For 18 films that contain cobalt the table gives work function, net spin moment per atom and surface energy. The numbers were calculated with PBE, run in GPAW.

```json
[
  {"crystal": "Co2RhRu(110)", "crystal structure": "P4/mmm", "film": "5.6 Å", "work function (eV)": 4.848, "net moment per atom (μB)": 0.9, "surface energy (J/m²)": 2.588},
  {"crystal": "MnFe2Co2(001)", "crystal structure": "C2/m", "film": "13.6 Å", "work function (eV)": 4.281, "net moment per atom (μB)": 2.3, "surface energy (J/m²)": 2.548},
  {"crystal": "Co2Rh(010)", "crystal structure": "Immm", "film": "5.4 Å", "work function (eV)": 4.676, "net moment per atom (μB)": 1.6, "surface energy (J/m²)": 2.393},
  {"crystal": "Co4Ir(100)", "crystal structure": "C2/m", "film": "7.3 Å", "work function (eV)": 4.559, "net moment per atom (μB)": 1.4, "surface energy (J/m²)": 2.257},
  {"crystal": "AlFeCo2(110)", "crystal structure": "P4/mmm", "film": "8.1 Å", "work function (eV)": 4.764, "net moment per atom (μB)": 1.2, "surface energy (J/m²)": 2.156},
  {"crystal": "Fe4CoNi2(0001)", "crystal structure": "R-3m", "film": "11.5 Å", "work function (eV)": 3.939, "net moment per atom (μB)": 2.1, "surface energy (J/m²)": 2.086},
  {"crystal": "Al2CoRh(110)", "crystal structure": "P4/mmm", "film": "4.2 Å", "work function (eV)": 4.678, "net moment per atom (μB)": 0.2, "surface energy (J/m²)": 2.036},
  {"crystal": "ZnFeCo2(110)", "crystal structure": "P4/mmm", "film": "8.1 Å", "work function (eV)": 4.795, "net moment per atom (μB)": 1.3, "surface energy (J/m²)": 1.995},
  {"crystal": "Co2Cu(100)", "crystal structure": "C2/m", "film": "9.0 Å", "work function (eV)": 4.494, "net moment per atom (μB)": 1.1, "surface energy (J/m²)": 1.956},
  {"crystal": "CoCu(11-20)", "crystal structure": "R-3m", "film": "6.2 Å", "work function (eV)": 4.485, "net moment per atom (μB)": 0.9, "surface energy (J/m²)": 1.949},
  {"crystal": "CoRh(10-10)", "crystal structure": "NiAs type", "film": "9.2 Å", "work function (eV)": 4.787, "net moment per atom (μB)": 1.2, "surface energy (J/m²)": 1.906},
  {"crystal": "Co3Cu(111)", "crystal structure": "Cu3Au type", "film": "6.1 Å", "work function (eV)": 4.963, "net moment per atom (μB)": 1.3, "surface energy (J/m²)": 1.828},
  {"crystal": "ZrCoH3(100)", "crystal structure": "Cmcm", "film": "7.1 Å", "work function (eV)": 3.735, "net moment per atom (μB)": 0.2, "surface energy (J/m²)": 1.736},
  {"crystal": "CoCu2(001)", "crystal structure": "I4/mmm", "film": "11.2 Å", "work function (eV)": 4.538, "net moment per atom (μB)": 0.6, "surface energy (J/m²)": 1.502},
  {"crystal": "CoCu3(110)", "crystal structure": "Fm-3m", "film": "6.1 Å", "work function (eV)": 4.688, "net moment per atom (μB)": 0.4, "surface energy (J/m²)": 1.475},
  {"crystal": "CoRu2Sn(110)", "crystal structure": "Heusler", "film": "4.4 Å", "work function (eV)": 4.544, "net moment per atom (μB)": 0.7, "surface energy (J/m²)": 1.451},
  {"crystal": "CoAs(001)", "crystal structure": "Pnma", "film": "11.7 Å", "work function (eV)": 4.823, "net moment per atom (μB)": 0.0, "surface energy (J/m²)": 1.070},
  {"crystal": "CoGe(110)", "crystal structure": "CsCl type", "film": "8.3 Å", "work function (eV)": 4.536, "net moment per atom (μB)": 0.3, "surface energy (J/m²)": 0.906}
]
```

The largest net spin moment per atom belongs to MnFe2Co2(001), at 2.3 μB, and the smallest net spin moment per atom to CoAs(001), at 0.0 μB. Sort by net spin moment per atom and the surface energy mostly climbs along, though a few crystals step out of line. Compare Fe4CoNi2(0001) and Co2RhRu(110). The net spin moment per atom of Fe4CoNi2(0001) is larger (2.1 μB against 0.9 μB), but its surface energy is lower (2.086 J/m² against 2.588 J/m²). Co3Cu(111) and Al2CoRh(110) break the trend too: Co3Cu(111) has the larger net spin moment per atom, 1.3 μB against 0.2 μB, yet its surface energy is lower, 1.828 J/m² against 2.036 J/m². Averaged over the 4 crystals that contain iron, the net spin moment per atom is 1.7 μB, against 0.8 μB for the rest.